Effective electron mass and band gap of crystals of four elements

mBEEF calculations in VASP gave the effective electron mass and band gap listed here for 9 crystals of four elements. All structures had been relaxed with HSE06 first. The mean atomic mass follows directly from the formula.

```
crystal,structure,mean atomic mass (u),electron mass (mₑ),band gap (eV)
GaInAg2O4,P2/c,58,0.319,0.784
ZnHg2PbSe4,R3m,124,0.099,0.392
ZnSnAsP,I2_12_12_1,72,0.058,0.750
MgGeSbAs,I2_12_12_1,73,0.088,0.789
ZnHg2PbS4,R3m,100,0.184,0.881
GaInAg2O4,P2/m,58,0.319,0.727
Mg2Ge2Sb3As,C2,79,0.080,0.749
Cu2SiSeS2,Imm2,50,0.357,0.663
Mg2Ge2SbAs3,C2,68,0.103,1.009
```

The largest band gap belongs to Mg2Ge2SbAs3 (1.009 eV), the smallest to ZnHg2PbSe4 (0.392 eV). In this table, effective electron mass and band gap show no clear relation. The 3 crystals that contain germanium have a mean band gap of 0.849 eV, the others one of 0.700 eV.